# Computed density, formation energy and mean nearest-neighbour distance for crystals of three elements

The table below collects the density, formation energy and mean nearest-neighbour distance for 12 crystals of three elements, computed with PET-OMat-S+D3(BJ) in UPET. As for the mean atomic mass, that's read straight off the formula rather than computed.

| crystal | structure | density (g/cm³) | formation energy (eV/atom) | mean atomic mass (u) | mean nearest-neighbour distance (Å) |
|---|---|---|---|---|---|
| K4SnI6 | Pbam | 3.9 | −1.484 | 94.23 | 3.333 |
| GaInS2 | P-3m1 | 4.3 | −0.630 | 62.17 | 2.446 |
| CsPbBr3 | cubic perovskite | 4.6 | −1.540 | 115.96 | 3.209 |
| HfSi5N8 | I-4 | 4.9 | −1.172 | 30.78 | 1.756 |
| MgSn2I6 | P-31m | 5.0 | −0.939 | 113.68 | 2.981 |
| CsInTe3 | P2_1/c | 5.2 | −0.537 | 126.11 | 3.006 |
| GaInSe2 | P3m1 | 5.3 | −0.504 | 85.62 | 2.577 |
| TiPbI6 | R3 | 5.5 | −0.995 | 127.06 | 2.811 |
| CdSnAs2 | I-42d | 5.6 | −0.057 | 95.24 | 2.637 |
| SiPbAs2 | R3m | 5.6 | 0.149 | 96.28 | 2.459 |
| ZnGeN2 | Pna2_1 | 6.0 | −0.335 | 41.51 | 1.907 |
| Mo2TeSe3 | P-3m1 | 7.4 | −0.563 | 92.74 | 2.560 |

If we look down the formation energy column, SiPbAs2 has the highest formation energy, 0.149 eV/atom, while CsPbBr3 has the lowest formation energy, −1.540 eV/atom. Most of the time, the crystal with the higher density is also the one with the higher formation energy. Not every pair fits. With 7.4 g/cm³, Mo2TeSe3 has a higher density than CdSnAs2 (5.6 g/cm³), and still its formation energy of −0.563 eV/atom is lower than that of CdSnAs2, −0.057 eV/atom. On average, the 3 crystals that contain iodine come to a formation energy of −1.139 eV/atom, while the remaining crystals average −0.577 eV/atom. A pair worth pointing out is TiPbI6 and CdSnAs2, whose density is nearly equal at 5.5 g/cm³ and 5.6 g/cm³ while their formation energy clearly isn't, at −0.995 eV/atom and −0.057 eV/atom.